Here we report calculated mean nearest-neighbour distance and surface energy for 9 films that contain molybdenum. All values come from PET-OMAD-S calculations run in UPET.

| crystal | crystal structure | film | mean nearest-neighbour distance (Å) | surface energy (J/m²) |
|---|---|---|---|---|
| IrMoO5(110) | Amm2 | 4.1 Å | 1.820 | 0.8 |
| TaMoN2(11-20) | P3m1 | 9.2 Å | 1.988 | 1.3 |
| VMoN2(11-20) | P-6m2 | 8.4 Å | 2.016 | 2.8 |
| ZrMoN2(11-20) | P-6m2 | 8.9 Å | 2.106 | 1.8 |
| NaMoO2(11-20) | R-3m | 4.2 Å | 2.109 | 1.2 |
| TiMoSi2(100) | P2_1/m | 9.7 Å | 2.506 | 1.9 |
| W2MoSi6(001) | Fmmm | 20.4 Å | 2.552 | 2.2 |
| W2Mo3(100) | C2/m | 19.4 Å | 2.649 | 3.2 |
| WMo(010) | Cmmm | 6.7 Å | 2.665 | 3.3 |

WMo(010) has the highest surface energy in the table, at 3.3 J/m², and IrMoO5(110) has the lowest surface energy, at 0.8 J/m². The mean nearest-neighbour distance and the surface energy largely go together in this set: a larger mean nearest-neighbour distance usually comes with a higher surface energy. One departure concerns NaMoO2(11-20) and VMoN2(11-20). With 2.109 Å, NaMoO2(11-20) has a larger mean nearest-neighbour distance than VMoN2(11-20) with 2.016 Å, but its surface energy is lower: 1.2 J/m² compared with 2.8 J/m².